Crystals of space group F222: density of states near the Fermi level, lattice parameter b, lattice parameter a and density

Here we have 6 crystals of space group F222, and for each one the table lists the density of states near the Fermi level, lattice parameter b, lattice parameter a and density, which we calculated with PW91 in SIESTA.

| crystal | DOS within 0.2 eV of the Fermi level (states/eV per atom) | b (Å) | a (Å) | density (g/cm³) |
|---|---|---|---|---|
| ScTaIn2As2 | 0.529 | 9.30 | 5.45 | 8.37 |
| HfTiSi4 | 0.348 | 8.50 | 4.96 | 6.08 |
| TiNbSi4 | 0.266 | 8.36 | 4.83 | 4.80 |
| TiTaSi4 | 0.265 | 8.35 | 4.83 | 6.50 |
| TiWSi4 | 0.333 | 8.34 | 4.70 | 6.79 |
| TiVSi4 | 0.340 | 8.16 | 4.71 | 4.30 |

The lattice parameter b spans from 8.16 Å for TiVSi4 up to 9.30 Å for ScTaIn2As2. A crystal with a larger lattice parameter a here usually also has a larger lattice parameter b, though it isn't a strict rule. Not every crystal fits, though. TiVSi4 has a lattice parameter a of 4.71 Å against 4.70 Å for TiWSi4, but its lattice parameter b, at 8.16 Å, is smaller than the 8.34 Å of TiWSi4. If we go down the group in the series TiVSi4 8.16 Å, TiNbSi4 8.36 Å, TiTaSi4 8.35 Å, the lattice parameter b changes direction along the way.